Below you'll find the elastic constant C12, elastic constant C11 and elastic constant C44 of 8 crystals with the bcc structure. Everything was calculated in GPAW at the WC level.

| crystal | C12 (GPa) | C11 (GPa) | C44 (GPa) |
|---|---|---|---|
| W | 211.3 | 541.54 | 149.6 |
| Mo | 171.2 | 486.32 | 106.6 |
| Ta | 168.7 | 285.64 | 78.7 |
| Nb | 142.0 | 261.05 | 15.6 |
| Au | 170.7 | 160.19 | 68.5 |
| Li | 12.9 | 14.43 | 10.9 |
| Ba | 7.6 | 13.02 | 11.4 |
| Na | 7.1 | 8.47 | 6.2 |

The highest elastic constant C44 in the table belongs to W, at 149.6 GPa, and the lowest to Na, at 6.2 GPa. There's a general trend here: the higher the elastic constant C44, the higher the elastic constant C11, more or less. It doesn't hold for Au compared with Nb. Its elastic constant C44 is higher (68.5 GPa against 15.6 GPa), yet its elastic constant C11, at 160.19 GPa, is lower than that of Nb, at 261.05 GPa.